For 14 crystals of three elements, the minimum direct gaps given below were obtained from mBJ calculations performed with VASP 6.6.1. The crystal structures had previously been relaxed with rev-vdW-DF2. The values of the mean atomic mass derive from the formula of each crystal, not from the calculations.

| crystal | minimum direct gap (eV) | mean atomic mass (u) |
|---|---|---|
| Ge2TeS (R3m) | 0.79 | 76 |
| CdSnO2 (P4/nmm) | 1.63 | 66 |
| SrSnO2 (P4mm) | 1.64 | 60 |
| WMo3S8 (Imm2) | 1.64 | 61 |
| CdSnO2 (P2_1/m) | 1.72 | 66 |
| Zn3SeC (R32) | 1.96 | 57 |
| MnPS3 (C2/m) | 1.98 | 36 |
| CdSnO2 (Cm) | 1.98 | 66 |
| Zn3CO (R32) | 2.20 | 45 |
| CdPbO2 (C2/m) | 2.29 | 88 |
| AlPN2 (C2/m) | 2.63 | 21 |
| GeSnO2 (Cmc2_1) | 2.67 | 56 |
| AlBN2 (Pm) | 4.10 | 16 |
| AlBN2 (Pmm2) | 4.62 | 16 |

The data indicate an inverse tendency: where the mean atomic mass is higher, the minimum direct gap is mostly smaller. One departure from the trend involves CdPbO2 and SrSnO2: CdPbO2 has the higher mean atomic mass of the two (88 u versus 60 u) but the larger minimum direct gap (2.29 eV versus 1.64 eV). The 3 crystals that contain aluminium have a mean minimum direct gap of 3.78 eV, compared with 1.86 eV for the remainder. The minimum direct gap is largest for AlBN2 (Pmm2) (4.62 eV) and smallest for Ge2TeS (0.79 eV).